Elastic constant C44, transverse speed of sound and Poisson's ratio of crystals of space group R-3m

For 17 crystals of space group R-3m, the elastic constant C44, transverse speed of sound and Poisson's ratio were calculated with PET-OMat-S, using UPET. The results are gathered in the table below.

```
crystal	C44 (GPa)	transverse speed of sound (km/s)	Poisson's ratio
Ta2Nb2WB5	195.64	3.8	0.240
CrW4	128.01	2.7	0.300
Hf2VMn4W	101.37	2.5	0.326
NiCuRu2	91.09	3.1	0.295
V2PN	85.40	3.6	0.349
AlNi2Cu2	58.06	2.7	0.332
FePtSi4	55.97	2.6	0.363
ZrAlC2	33.79	3.6	0.335
CuPdO2	30.08	2.3	0.380
AlCoAg2	28.05	2.0	0.373
SiSn	21.83	2.2	0.312
LaPt2Si	20.85	1.7	0.377
LiBiS2	18.42	2.1	0.277
PrY	17.56	1.8	0.275
BaCoF6	13.96	2.0	0.333
NaHgBr2	7.77	1.2	0.336
Al8Si5B	5.75	2.2	0.425
```

There is a tendency in the table for the transverse speed of sound to be higher where the elastic constant C44 is higher. An exception is Hf2VMn4W. Its elastic constant C44 (101.37 GPa) is higher than that of ZrAlC2 (33.79 GPa), while its transverse speed of sound (2.5 km/s) is lower than that of ZrAlC2 (3.6 km/s). The mean elastic constant C44 is 141.67 GPa for the 3 crystals that contain tungsten, and 34.90 GPa for those that do not.